Calculated effective electron mass, mean nearest-neighbour distance, ionisation energy and band gap of sheets that contain oxygen

The table lists the effective electron mass, mean nearest-neighbour distance, ionisation energy and band gap of 6 sheets that contain oxygen, calculated with PBE+D3(BJ) in Quantum ESPRESSO.

```
crystal          form  electron mass (mₑ)  mean nearest-neighbour distance (Å)  ionisation energy (eV)  band gap (eV)
LaIO     single layer                0.61                               2.7548                   6.543            3.5
Tl2O     single layer                0.13                               2.5587                   4.773            1.0
Bi2S2O   single layer                0.14                               2.5011                   5.023            1.0
InClO        2 layers                0.34                               2.2786                   7.677            2.5
Ge2CO2       2 layers                0.31                               1.8462                   7.516            1.6
LiIO4    single layer                1.06                               1.8363                   8.470            2.5
```

LiIO4 marks the lower end of the mean nearest-neighbour distance values with 1.8363 Å, and LaIO the upper end with 2.7548 Å. The table shows a tendency for the mean nearest-neighbour distance to decrease as the ionisation energy increases. The tendency does not hold between LaIO and Tl2O: the ionisation energy is 6.543 eV for LaIO and 4.773 eV for Tl2O, but the mean nearest-neighbour distance is 2.7548 Å for LaIO and 2.5587 Å for Tl2O, so LaIO has the larger mean nearest-neighbour distance.